**Ionisation energy and band gap of films with (10-10) faces**

Calculations with HSE03, run in VASP 6.6.1, gave the ionisation energy and band gap of 7 films with (10-10) faces, which are listed in the table. Structural relaxation had been carried out earlier with PBEsol, and the relaxed structures were used as given.

| crystal | crystal structure | film | ionisation energy (eV) | band gap (eV) |
|---|---|---|---|---|
| MgO(10-10) | wurtzite | 14.3 Å | 6.37 | 4.12 |
| SiC(10-10) | P6_3mc | 5.3 Å, H-capped | 5.62 | 3.97 |
| CdTe(10-10) | wurtzite | 4.0 Å | 5.65 | 2.38 |
| AlAs(10-10) | wurtzite | 6.9 Å | 5.74 | 2.07 |
| Al2Ga2In2As3P3(10-10) | – | 7 Å, P at the surface | 5.61 | 1.76 |
| CuH(10-10) | wurtzite | 12.2 Å | 4.98 | 1.21 |
| InAs(10-10) | wurtzite | 14.9 Å | 5.09 | 0.92 |

On the whole, the band gap was larger where the ionisation energy was higher, although the tendency was not strict. AlAs(10-10) did not follow this tendency. Its ionisation energy was higher than that of SiC(10-10) (5.74 eV against 5.62 eV), yet its band gap was smaller, at 2.07 eV against 3.97 eV. SiC(10-10) and Al2Ga2In2As3P3(10-10) had nearly the same ionisation energy (5.62 eV and 5.61 eV) but a clearly different band gap: 3.97 eV against 1.76 eV.